Calculated magnetocrystalline anisotropy per volume and degree of spin polarisation near the Fermi level for a set of crystals that contain chromium

For 6 crystals that contain chromium, magnetocrystalline anisotropy per volume and degree of spin polarisation near the Fermi level were calculated with PBEsol in VASP and are tabulated below. Mean atomic masses derive from the chemical formulas, not from the calculations.

| crystal | structure | magnetic anisotropy per volume, positive for an easy axis (MJ/m³) | degree of spin polarisation (%) | mean atomic mass (u) |
|---|---|---|---|---|
| CrNi5 | Cmmm | 0.17 | 20.99 | 58 |
| MnCrGe | P6_3/mmc | 0.20 | 8.37 | 60 |
| CrCo2Ge | Heusler | 0.00 | 98.10 | 61 |
| CrNiGe | P6_3/mmc | 0.10 | 1.75 | 61 |
| CrRh3 | Cu3Au type | 0.00 | 39.81 | 90 |
| CrPt3 | Cu3Au type | 0.00 | 58.33 | 159 |

Mean atomic mass and magnetocrystalline anisotropy per volume tend to move in opposite directions across the table. Compared with CrNi5, MnCrGe has a higher mean atomic mass, 60 u against 58 u, but a higher magnetocrystalline anisotropy per volume, 0.20 MJ/m³ against 0.17 MJ/m³.